Crystals of space group P2_13: Young's modulus and lattice parameter a

Table contents: Young's modulus and lattice parameter a of 10 crystals of space group P2_13, from r2SCAN calculations performed with the unnamed plane-wave code.

| crystal | Young's modulus (GPa) | a (Å) |
|---|---|---|
| RuGe | 232 | 4.85 |
| RuSi | 291 | 4.70 |
| ZrSO | 154 | 5.72 |
| OsPb | 121 | 5.34 |
| CoSi | 337 | 4.38 |
| RhSi | 254 | 4.68 |
| HfSO | 170 | 5.68 |
| IrSi | 253 | 4.73 |
| ZrTeO | 116 | 6.08 |
| SnSO | 61 | 5.73 |

The data show a general trend of Young's modulus falling with increasing lattice parameter a. For RuSi and RhSi the trend does not hold: RuSi has the larger lattice parameter a (4.70 Å, 4.68 Å for RhSi), and its Young's modulus of 291 GPa is higher than the 254 GPa of RhSi. For the subset of 4 crystals that contain silicon, the mean Young's modulus is 284 GPa. For the remaining crystals it is 142 GPa.